For 11 crystals of four elements, the Poisson's ratio, transverse speed of sound and longitudinal speed of sound were calculated with MACE-MPA-0, using MACE 0.3.16, and are collected in the following table. The mean atomic mass is listed for reference. It follows from the formula and is not a result of the calculations.

| crystal | structure | Poisson's ratio | transverse speed of sound (km/s) | longitudinal speed of sound (km/s) | mean atomic mass (u) |
|---|---|---|---|---|---|
| Ba2ZrSnO6 | P4/mmm | 0.25 | 3.60 | 6.23 | 58 |
| CoIrRuW | Pmmm | 0.26 | 3.37 | 5.90 | 134 |
| TiVMo2N4 | P3m1 | 0.30 | 4.86 | 9.01 | 43 |
| AlGaIn3N5 | Cm | 0.30 | 3.30 | 6.14 | 51 |
| TaNbCr2O8 | Imm2 | 0.32 | 3.73 | 7.22 | 42 |
| HfNbCrN3 | P3m1 | 0.32 | 3.34 | 6.47 | 61 |
| In4CdAs4Se | R3m | 0.33 | 1.88 | 3.76 | 95 |
| La2LuYO6 | Pm | 0.33 | 2.15 | 4.30 | 64 |
| Sc2GeSnO7 | Cm | 0.34 | 3.17 | 6.37 | 36 |
| CaNb2PbO6 | P4/mmm | 0.37 | 2.79 | 6.06 | 53 |
| TaNb2CN2 | P-3m1 | 0.38 | 2.92 | 6.67 | 68 |

Where the Poisson's ratio is higher, the transverse speed of sound is mostly lower. An exception is seen with TaNb2CN2 and In4CdAs4Se: TaNb2CN2 has the higher Poisson's ratio (0.38 against 0.33), yet its transverse speed of sound (2.92 km/s) is higher than that of In4CdAs4Se (1.88 km/s). Of all crystals listed, TiVMo2N4 has the highest transverse speed of sound, at 4.86 km/s, and In4CdAs4Se the lowest, at 1.88 km/s.